The following table gives the formation energy, minimum optical phonon frequency, volume per atom and maximum zone-centre phonon frequency without LO shift for 7 crystals of space group I4/m. These values come from SevenNet-l3i5 calculations carried out in SevenNet 0.13.0.

```
crystal,formation energy (eV/atom),min. optical phonon at Γ (cm⁻¹),volume per atom (Å³),"max. phonon at Γ, no LO shift (cm⁻¹)"
Ca2ScNbO6,-3.043,-155.66,12.76,802.0
ZrHfPb2O6,-2.492,-86.03,14.39,756.0
Ba2ZrPbO6,-2.477,12.03,15.85,704.8
Zr4HfO10,-3.315,90.98,11.28,623.4
Ti4CrN5,-1.482,80.95,9.48,549.3
Zr4CrN5,-1.370,-129.49,11.72,493.3
Hf4CrN5,-1.470,-98.18,11.42,456.0
```

The formation energy mostly decreases as the maximum zone-centre phonon frequency without LO shift increases. ZrHfPb2O6 departs from this trend. Its maximum zone-centre phonon frequency without LO shift is higher than that of Zr4HfO10 (756.0 cm⁻¹ against 623.4 cm⁻¹), yet its formation energy is higher (−2.492 eV/atom against −3.315 eV/atom). The 4 crystals that contain oxygen have a mean formation energy of −2.832 eV/atom, compared with −1.441 eV/atom for the others. The highest formation energy in the set belongs to Zr4CrN5, at −1.370 eV/atom, while Zr4HfO10 has the lowest formation energy, at −3.315 eV/atom. Negative entries in the table denote imaginary phonon frequencies, which indicate that the structure is not stable in this form. Whether each of these crystals can be synthesised is not established by such calculations. Some of them exist only on paper.